We calculated volume per atom and minimum direct gap for 18 crystals that contain molybdenum. The runs used r2SCAN+rVV10 in the unnamed code. Results are in the table.

\begin{tabular}{lrrr}
\hline
crystal & structure & volume per atom (Å³) & minimum direct gap (eV) \\
\hline
MoTe4Br & P-1 & 30.5 & 1.01 \\
WMo3Te7Se & P3m1 & 25.0 & 0.82 \\
MoTeSe & P-6m2 & 23.0 & 0.54 \\
WMo3Te5S3 & Cm & 22.9 & 0.84 \\
WMoTeSe3 & Cm & 22.0 & 1.21 \\
W2Mo2TeSe7 & Cm & 21.3 & 1.28 \\
WMoSe2S2 & P3m1 & 19.3 & 1.05 \\
MoSeS & P3m1 & 19.3 & 0.82 \\
CrMoSO5 & Pm & 16.7 & 1.45 \\
BaMoO4 & I4\_1/a & 16.5 & 4.49 \\
SrMoO4 & I4\_1/a & 14.4 & 4.14 \\
CrMoO6 & Pm & 14.2 & 2.74 \\
WMo3O12 & Pm & 12.3 & 2.80 \\
WMoO6 & Pmc2\_1 & 12.3 & 2.82 \\
MoO3 & Cmcm & 12.3 & 1.22 \\
CrMo3O12 & Pm & 12.1 & 1.72 \\
CrW2MoO12 & Cm & 12.0 & 1.50 \\
ZnMoN2 & P6\_3/mmc & 9.7 & 1.75 \\
\hline
\end{tabular}

The volume per atom ranges from 9.7 Å³ for ZnMoN2 to 30.5 Å³ for MoTe4Br. The trend is negative. Crystals whose minimum direct gap is larger usually show a smaller volume per atom.

BaMoO4 and CrW2MoO12 go against this. BaMoO4 has the larger minimum direct gap (4.49 eV against 1.50 eV), yet its volume per atom is larger: 16.5 Å³ against 12.0 Å³. WMoTeSe3 and MoO3 have nearly the same minimum direct gap (1.21 eV and 1.22 eV). Their volume per atom differs clearly: 22.0 Å³ against 12.3 Å³.